# Crystals of space group Amm2: calculated mean nearest-neighbour distance, minimum direct gap and effective electron mass

For 8 crystals of space group Amm2, the mean nearest-neighbour distance, minimum direct gap and effective electron mass were calculated with r2SCAN+rVV10, using VASP. The results are given in the following table.

```
crystal,mean nearest-neighbour distance (Å),minimum direct gap (eV),electron mass (mₑ)
Al3B5N8,1.51,2.985,0.52
Ge2SeS,2.42,0.969,0.26
Al2B4P3N3,1.66,1.550,0.64
AlBAsN,1.67,2.647,0.52
SnPbTe2,2.96,0.965,0.19
SnPbSeS,2.70,1.007,0.21
InB5P3N3,1.64,0.689,0.17
RbNaTa2O6,2.14,2.797,0.42
```

Among these crystals, InB5P3N3 had the smallest minimum direct gap (0.689 eV) and Al3B5N8 the largest (2.985 eV). Crystals with a larger minimum direct gap generally also had a larger effective electron mass. A comparison of RbNaTa2O6 and Al2B4P3N3 gave a contrary result: RbNaTa2O6 had a larger minimum direct gap (2.797 eV, against 1.550 eV for Al2B4P3N3), but its effective electron mass was smaller (0.42 mₑ, against 0.64 mₑ).